# Crystals that contain hydrogen: computed density and elastic constant C33

The table lists the density and elastic constant C33 of 9 crystals that contain hydrogen, which we calculate with MACE-MPA-0 in MACE 0.3.16. We compute the mean atomic mass from the formula rather than from the simulations.

```
crystal        structure  mean atomic mass (u)  density (g/cm³)  C33 (GPa)
LiCdH2            P4/mmm                    30             4.12       62.5
BaSrH4            P4/mmm                    38             3.37       63.5
Ba4AlGa3Si4H4       P3m1                    56             4.48       70.1
BaLiPdH3        P6_3/mmc                    42             4.75      119.7
SrCeH6              R-3m                    29             4.68      148.8
LaCeH6              R-3m                    36             5.73      192.8
CeY2H9             P-3m1                    27             4.99      199.3
ZrVH4               R-3m                    24             5.10      214.6
ZrCo2H4           I4_1/a                    30             6.67      263.8
```

Crystals with a higher density mostly have a higher elastic constant C33 as well. A comparison of LiCdH2 and BaSrH4 runs against this tendency. LiCdH2 has the higher density of the two (4.12 g/cm³ against 3.37 g/cm³), while its elastic constant C33 (62.5 GPa) is lower than that of BaSrH4 (63.5 GPa). The largest value of the elastic constant C33 belongs to ZrCo2H4 (263.8 GPa) and the smallest to LiCdH2 (62.5 GPa).